Using VASP at the PBE level, we computed the work function, mean nearest-neighbour distance, maximum atomic spin moment and density of states near the Fermi level of 8 films that contain platinum. The table collects these results.

| crystal | crystal structure | film | work function (eV) | mean nearest-neighbour distance (Å) | max. spin moment of an atom (μB) | DOS within 0.2 eV of the Fermi level (states/eV per atom) |
|---|---|---|---|---|---|---|
| NiPt(11-20) | R-3m | 8.1 Å | 4.95 | 2.553 | 0.92 | 1.65 |
| NiPdPt2(110) | Pmmm | 6.7 Å | 5.37 | 2.663 | 0.94 | 1.77 |
| AlCo2Ni2Pt(001) | – | 13 Å, Al at the surface | 4.72 | 2.528 | 1.73 | 1.15 |
| Al3CoPt4(001) | – | 10 Å, Co at the surface | 4.91 | 2.545 | 1.97 | 0.61 |
| CoPt(110) | P4/mmm | 11.4 Å | 5.07 | 2.598 | 2.05 | 1.28 |
| Fe2Ni2Pt(001) | – | 13 Å, Pt at the surface | 4.93 | 2.501 | 2.84 | 0.94 |
| Fe3Ni2Pt(100) | Cmmm | 3.7 Å | 4.68 | 2.444 | 2.99 | 1.04 |
| MnFeCoPt(110) | P4mm | 6.1 Å | 4.78 | 2.483 | 3.85 | 0.64 |

In most cases, the crystal with the larger mean nearest-neighbour distance has the smaller maximum atomic spin moment. CoPt(110) and AlCo2Ni2Pt(001) go against this. The mean nearest-neighbour distance is larger for CoPt(110) (2.598 Å) than for AlCo2Ni2Pt(001) (2.528 Å), whereas the maximum atomic spin moment of CoPt(110), 2.05 μB, is larger than that of AlCo2Ni2Pt(001), 1.73 μB.